### Overview of density, band gap, mean nearest-neighbour distance and formation energy for crystals that contain oxygen

For 16 crystals that contain oxygen we calculated the density, band gap, mean nearest-neighbour distance and formation energy with RPBE in SIESTA, and the results are in the table below.

| crystal | structure | density (g/cm³) | band gap (eV) | mean nearest-neighbour distance (Å) | formation energy (eV/atom) |
|---|---|---|---|---|---|
| BaHfSO2 | P4/mmm | 6.70 | 2.02 | 2.403 | −2.7067 |
| KLaHf2O6 | Amm2 | 7.23 | 3.45 | 2.218 | −3.1915 |
| Ba2ZrTiO6 | Amm2 | 5.83 | 2.16 | 2.183 | −3.1531 |
| Sr2ZrTiO6 | P4/mmm | 4.97 | 1.76 | 2.169 | −3.2224 |
| RbLaTi2O6 | P4/mmm | 5.43 | 1.68 | 2.146 | −3.0219 |
| Hf2Ti3O10 | R-3m | 7.10 | 1.50 | 2.096 | −2.8769 |
| Na2TaNbO6 | R3 | 5.46 | 2.55 | 2.045 | −2.5170 |
| TaNbCu2O6 | R3 | 7.09 | 0.70 | 1.983 | −1.8682 |
| Al2GaInO6 | R3 | 5.34 | 2.70 | 1.955 | −2.1136 |
| ZrMoO4F2 | Pmmm | 3.66 | 0.00 | 1.943 | −2.5687 |
| HfTiV2O8 | P2 | 5.14 | 0.00 | 1.933 | −2.6465 |
| HfSi2SnO8 | Pmmm | 6.13 | 1.32 | 1.920 | −2.0497 |
| GeSn3O8 | P3 | 3.30 | 1.81 | 1.900 | −1.1235 |
| ZrSi2SnO8 | Immm | 5.11 | 1.77 | 1.876 | −2.1232 |
| Si2GeSnO8 | Pmmm | 5.19 | 1.20 | 1.868 | −1.6215 |
| GeO2 | P6_222 | 3.33 | 2.50 | 1.789 | −1.2467 |

In terms of formation energy, Sr2ZrTiO6 sits at the low end with −3.2224 eV/atom and GeSn3O8 at the high end with −1.1235 eV/atom. On the whole, the formation energy and the mean nearest-neighbour distance move in opposite directions: a higher formation energy tends to come with a smaller mean nearest-neighbour distance. The trend breaks for BaHfSO2 and Sr2ZrTiO6. BaHfSO2 has a formation energy of −2.7067 eV/atom and Sr2ZrTiO6 one of −3.2224 eV/atom, yet the mean nearest-neighbour distance is 2.403 Å for BaHfSO2 and 2.169 Å for Sr2ZrTiO6, so larger for BaHfSO2. If we split the table, the 3 crystals that contain germanium average −1.3306 eV/atom in formation energy, and the remaining ones −2.6200 eV/atom. As is usual for RPBE, the band gaps here are likely smaller than measured values.